This table holds the band gap and effective electron mass that I calculated for 7 crystals that contain aluminium. The calculations were done with LDA in PySCF 2.15.1. The geometries had been relaxed with PBE+D3(BJ) before I ran these calculations. Unlike the other values, the mean atomic mass follows from the formula alone.

| crystal | band gap (eV) | electron mass (mₑ) | mean atomic mass (u) |
|---|---|---|---|
| AlGa3Te2SeS (P3m1) | 0.446 | 0.16 | 75 |
| Al2Ga2Te2SeS (P3m1) | 0.554 | 0.15 | 70 |
| Al3GaTe2SeS (P3m1) | 0.605 | 0.43 | 65 |
| Al2B2PN3 (P-6m2) | 0.797 | 0.23 | 19 |
| Al4Se3S (P3m1) | 1.119 | 0.74 | 47 |
| AlInAg2Cl8 (P-1) | 1.551 | 0.52 | 53 |
| AlAgCl4 (C2/m) | 2.562 | 0.37 | 46 |

I find the largest band gap for AlAgCl4 (2.562 eV) and the smallest for AlGa3Te2SeS (0.446 eV). Crystals with a higher mean atomic mass mostly have a smaller band gap. AlInAg2Cl8 and Al2B2PN3 are an exception. AlInAg2Cl8 has the higher mean atomic mass (53 u against 19 u). Yet its band gap is larger, at 1.551 eV against 0.797 eV. Averaged over the 3 crystals that contain tellurium, the band gap is 0.535 eV, against 1.507 eV for the remaining ones.